Table of electron affinity and ionisation energy: single layers

This table holds electron affinity and ionisation energy of 17 single layers. Each value is a PBE result from GPAW. Before these calculations, all structures had been relaxed with PBEsol.

```
crystal         electron affinity (eV)  ionisation energy (eV)
NiO8F2                             7.0                   7.053
ZrSeS                              5.2                   5.825
Zr2Hf2Te3Se3S2                     5.0                   5.037
InClO                              4.8                   7.657
ZrPtSe4                            4.8                   4.969
CrClO                              4.8                   5.582
TaReS4                             4.3                   5.627
Pt2Se3S                            4.3                   5.764
GaIn5Te2Se4                        4.2                   5.664
WMo2S6                             4.1                   5.851
AlIn2Se3                           3.9                   5.933
W3MoS8                             3.9                   5.757
Ge2IBr3                            3.7                   5.850
GeIBr                              3.6                   5.654
CdBiClO2                           3.6                   6.826
GeI2                               3.3                   5.507
GeO                                3.2                   5.329
```

NiO8F2 has the largest electron affinity in the table, 7.0 eV. GeO has the smallest, 3.2 eV. In this table, ionisation energy and electron affinity show no clear relation. Split the table into the 4 crystals that contain germanium and the rest. The mean electron affinity is 3.5 eV in the first group and 4.6 eV in the second.